The net spin moment per atom and surface energy in this table were calculated for 11 films with (10-10) faces with PBEsol. The calculations were run in Quantum ESPRESSO.

```json
[
  {"crystal": "CrTe(10-10)", "crystal structure": "NiAs type", "film": "3.5 Å", "net moment per atom (μB)": 2.0, "surface energy (J/m²)": 0.54},
  {"crystal": "CrFeTe2(10-10)", "crystal structure": "P-3m1", "film": "6.9 Å", "net moment per atom (μB)": 1.3, "surface energy (J/m²)": 0.75},
  {"crystal": "CoAg(10-10)", "crystal structure": "NiAs type", "film": "9.2 Å", "net moment per atom (μB)": 0.9, "surface energy (J/m²)": 0.99},
  {"crystal": "MnSb(10-10)", "crystal structure": "NiAs type", "film": "10.3 Å", "net moment per atom (μB)": 1.6, "surface energy (J/m²)": 1.03},
  {"crystal": "FeSb(10-10)", "crystal structure": "NiAs type", "film": "3.4 Å", "net moment per atom (μB)": 1.2, "surface energy (J/m²)": 1.16},
  {"crystal": "MnPdGe(10-10)", "crystal structure": "P-62m", "film": "16.2 Å", "net moment per atom (μB)": 1.2, "surface energy (J/m²)": 1.60},
  {"crystal": "CoCu(10-10)", "crystal structure": "NiAs type", "film": "4.3 Å", "net moment per atom (μB)": 0.9, "surface energy (J/m²)": 2.06},
  {"crystal": "NiPt(10-10)", "crystal structure": "R-3m", "film": "6.2 Å", "net moment per atom (μB)": 0.6, "surface energy (J/m²)": 2.33},
  {"crystal": "NiCu(10-10)", "crystal structure": "R-3m", "film": "5.0 Å", "net moment per atom (μB)": 0.2, "surface energy (J/m²)": 2.39},
  {"crystal": "CoRh(10-10)", "crystal structure": "NiAs type", "film": "4.5 Å", "net moment per atom (μB)": 1.3, "surface energy (J/m²)": 2.39},
  {"crystal": "Al6Co2NiRu3(10-10)", "crystal structure": "P-3m1", "film": "3.6 Å", "net moment per atom (μB)": 0.2, "surface energy (J/m²)": 2.78}
]
```

At 2.78 J/m², the surface energy of Al6Co2NiRu3(10-10) is the highest listed here. The lowest value, 0.54 J/m², is that of CrTe(10-10). Taken as a whole, the table shows a tendency for the surface energy to be lower in crystals whose net spin moment per atom is larger. Not every pair follows the pattern. For CoRh(10-10) and CoAg(10-10), the net spin moments per atom are 1.3 μB and 0.9 μB, so CoRh(10-10) has the larger net spin moment per atom, yet the surface energies are 2.39 J/m² and 0.99 J/m², and the surface energy of CoRh(10-10) is the higher one.